Here are mean nearest-neighbour distance, density of states near the Fermi level and Fermi velocity for 11 crystals of two elements. None of these are measured. They were calculated with LDA in SIESTA 5.4.2.

| crystal | mean nearest-neighbour distance (Å) | DOS within 0.2 eV of the Fermi level (states/eV per atom) | mean Fermi velocity (×10⁵ m/s) |
|---|---|---|---|
| AuSn (CsCl type) | 2.992 | 0.403 | 12.8 |
| Au3Pd (P-6m2) | 2.797 | 0.398 | 8.4 |
| W2Mo (Fmmm) | 2.710 | 0.519 | 7.6 |
| AlAs (rock salt) | 2.620 | 0.391 | 7.5 |
| IrMo (Pmma) | 2.687 | 0.654 | 5.9 |
| AgMo (Cmmm) | 2.624 | 0.670 | 5.8 |
| MoSb (WC type) | 2.711 | 0.486 | 5.3 |
| PdRu (P4/nmm) | 2.616 | 0.990 | 4.7 |
| CaGe (Cmcm) | 2.797 | 0.430 | 4.3 |
| TiAg (P-3m1) | 2.779 | 0.847 | 2.5 |
| HfTi3 (P-6m2) | 2.828 | 1.019 | 2.5 |

In this table, mean nearest-neighbour distance and density of states near the Fermi level show no clear relation. The largest mean nearest-neighbour distance in the table belongs to AuSn. The smallest belongs to PdRu.